Crystals that contain oxygen: band gaps

Below are band gaps for 8 crystals that contain oxygen. The values come from PBEsol calculations run in GPAW 26.7.0. The crystal structures were relaxed beforehand with PBE. No calculation went into the mean atomic mass. It is taken from the formula.

| crystal | mean atomic mass (u) | band gap (eV) |
|---|---|---|
| Hf3SiGe2O12 (P2) | 50.04 | 4.287 |
| LuYAl2O6 (Pm) | 41.38 | 3.521 |
| HfSiSn2O8 (C2) | 47.67 | 3.080 |
| SrTi2PbO6 (Pmm2) | 48.65 | 2.207 |
| MoSnH2O6 (R-3) | 31.27 | 1.603 |
| InCuO (Cmme) | 64.79 | 0.000 |
| MoGeO4 (Cmmm) | 38.76 | 0.000 |
| GePbO4 (Cmmm) | 57.30 | 0.000 |

Sorting by band gap does not bring out any clear order in mean atomic mass.